# Table of formation energy, volume per atom and elastic constant C44 for crystals of space group P4/mmm that contain aluminium

This table covers 9 crystals of space group P4/mmm that contain aluminium. The formation energy, volume per atom and elastic constant C44 shown for each were calculated with HSE06, with the unnamed code as the code.

```
crystal   formation energy (eV/atom)  volume per atom (Å³)  C44 (GPa)
TiAlAg2                      −0.0380                 16.81      72.22
NbAl                         −0.3684                 16.55     113.34
TiAl5Ir                      −0.6335                 16.11      68.13
TiAl5Cu                      −0.2280                 15.80      51.50
Ta2AlRu3                     −0.7513                 14.77     116.43
AlRu3Mo2                     −0.2420                 13.93     172.77
Al4GaIr5                     −1.0421                 13.40     132.14
AlCu2Mo                       0.0348                 13.17     146.09
Al3Rh2Ru                     −1.2384                 13.08     119.59
```

The highest elastic constant C44 in the table belongs to AlRu3Mo2 (172.77 GPa), and the lowest to TiAl5Cu (51.50 GPa). As a rule of thumb for this table, the larger the volume per atom, the lower the elastic constant C44, although the trend is not strict.

For AlRu3Mo2 against Al3Rh2Ru it works the other way: the larger volume per atom belongs to AlRu3Mo2 (13.93 Å³ against 13.08 Å³), but the elastic constant C44 of AlRu3Mo2 is higher (172.77 GPa against 119.59 GPa). Among the 3 crystals that contain titanium, the mean elastic constant C44 comes to 63.95 GPa. The other crystals reach a mean of 133.39 GPa.